## Longitudinal speed of sound, Debye temperature, mean nearest-neighbour distance and elastic constant C11 computed for crystals of space group Fm-3m

CP2K was used to calculate longitudinal speed of sound, Debye temperature, mean nearest-neighbour distance and elastic constant C11 at the PBE level for 9 crystals of space group Fm-3m, and the table reports the values obtained.

\begin{tabular}{lrrrr}
\hline
crystal & longitudinal speed of sound (km/s) & elastic Debye temperature (K) & mean nearest-neighbour distance (Å) & C11 (GPa) \\
\hline
K2NbBiO6 & 6.200 & 533 & 2.2012 & 259.7 \\
RbKCu2F6 & 5.118 & 374 & 2.2330 & 107.9 \\
Ca6SnPbO2 & 5.079 & 367 & 2.6477 & 100.2 \\
Ba6SnPbO2 & 3.482 & 213 & 3.0177 & 67.5 \\
K2InAgCl6 & 3.535 & 175 & 2.8028 & 43.6 \\
Rb2SeBr6 & 2.146 & 121 & 2.8951 & 15.6 \\
Rb2TeBr6 & 2.061 & 112 & 3.0229 & 14.6 \\
Rb2SnBr6 & 2.076 & 114 & 2.9504 & 14.4 \\
Cs2WCl6 & 1.971 & 112 & 2.6943 & 13.1 \\
\hline
\end{tabular}

The largest value of mean nearest-neighbour distance is found for Rb2TeBr6, the smallest for K2NbBiO6. The two values are 3.0229 Å and 2.2012 Å. Mean nearest-neighbour distance and longitudinal speed of sound tend to move in opposite directions in this table. Compare Ba6SnPbO2 (mean nearest-neighbour distance 3.0177 Å, longitudinal speed of sound 3.482 km/s) with Cs2WCl6 (mean nearest-neighbour distance 2.6943 Å, longitudinal speed of sound 1.971 km/s). Here the crystal with the larger mean nearest-neighbour distance has the higher longitudinal speed of sound.